### Films with (001) faces, electron affinity, ionisation energy and minimum direct gap

The table lists electron affinity, ionisation energy and minimum direct gap for 12 films with (001) faces, all calculated with PBE in CP2K 2026.2.

| crystal | crystal structure | film | electron affinity (eV) | ionisation energy (eV) | minimum direct gap (eV) |
|---|---|---|---|---|---|
| Ge(001) | diamond | 5.7 Å, H-capped | 3.5 | 5.195 | 1.75 |
| SiO2(001) | P4_12_12 | 7.1 Å | 4.7 | 8.168 | 3.46 |
| TaNO(001) | C2/m | 19.3 Å | 4.4 | 6.159 | 1.90 |
| GeSnO4(001) | P2_1/c | 9.9 Å | 7.1 | 7.666 | 0.61 |
| TiO2(001) | – | 7 Å, O at the surface | 4.7 | 6.261 | 1.95 |
| CO2(001) | P4_12_12 | 4.2 Å | 3.9 | 9.123 | 5.29 |
| ZrGeO4(001) | I4_1/a | 8.0 Å | 4.0 | 7.563 | 3.58 |
| Si(001) | diamond | 15.0 Å, H-capped | 3.8 | 4.941 | 1.16 |
| SrI2(001) | Pnma | 8.5 Å | 4.1 | 6.321 | 2.27 |
| AlN(001) | rock salt | 10.1 Å | 1.2 | 4.764 | 3.61 |
| Ca3Mo3S4O8(001) | – | 8 Å, S at the surface | 5.0 | 6.479 | 1.49 |
| Sc2AlN3(001) | Immm | 13.9 Å | 2.7 | 3.372 | 0.69 |

Where the ionisation energy is higher, the electron affinity tends to be larger as well. Against the trend, CO2(001) has an electron affinity of 3.9 eV, smaller than the 4.7 eV of TiO2(001), even though its ionisation energy of 9.123 eV is higher than the 6.261 eV of TiO2(001).